Quantum ESPRESSO was used to calculate the effective electron mass, effective hole mass, minimum direct gap and formation energy of 17 crystals of space group R3m with PBEsol, and the results were entered in the table.

| crystal | electron mass (mₑ) | hole mass (mₑ) | minimum direct gap (eV) | formation energy (eV/atom) |
|---|---|---|---|---|
| ZrHfGe2O6 | 0.7 | 1.45 | 3.6 | -2.5135 |
| Si6GeC7 | 0.4 | 0.62 | 2.8 | -0.1749 |
| Si2GeN4 | 0.4 | 0.85 | 2.6 | -0.8230 |
| Y2ScAl2N5 | 0.3 | 2.27 | 2.4 | -1.3775 |
| Mg4CdS5 | 0.2 | 0.61 | 2.2 | -1.2623 |
| Al4As3P | 0.3 | 0.26 | 2.0 | -0.4669 |
| CdPbSe2 | 0.5 | 0.56 | 1.5 | -0.3899 |
| YScIn2N4 | 0.4 | 0.41 | 1.3 | -0.9079 |
| Ti2Pt2SiGe | 0.5 | 0.70 | 1.2 | -0.9414 |
| Ga4InP5 | 0.1 | 0.25 | 1.1 | -0.3444 |
| AlGa6As4P3 | 0.2 | 0.16 | 0.9 | -0.3592 |
| Zn4CdTe5 | 0.1 | 0.22 | 0.9 | -0.3743 |
| Mg2Cd2HgS5 | 0.1 | 0.33 | 0.8 | -0.8505 |
| MgCd3Se3S | 0.1 | 0.26 | 0.8 | -0.7320 |
| Zn3Cd2Te5 | 0.1 | 0.19 | 0.8 | -0.3600 |
| HgPb3Te4 | 0.1 | 0.40 | 0.6 | -0.1131 |
| Zn5Te4S | 0.1 | 0.20 | 0.5 | -0.4311 |

The table showed a tendency for crystals of larger minimum direct gap to have a larger effective electron mass. Compared with Ti2Pt2SiGe, Y2ScAl2N5 had a larger minimum direct gap, 2.4 eV against 1.2 eV, but a smaller effective electron mass, 0.3 mₑ against 0.5 mₑ, contrary to the tendency. ZrHfGe2O6 showed the largest minimum direct gap in the table (3.6 eV), while the smallest minimum direct gap, 0.5 eV, was found for Zn5Te4S. Averaged over the 4 crystals that contain germanium, the minimum direct gap was 2.5 eV, and over the rest 1.2 eV.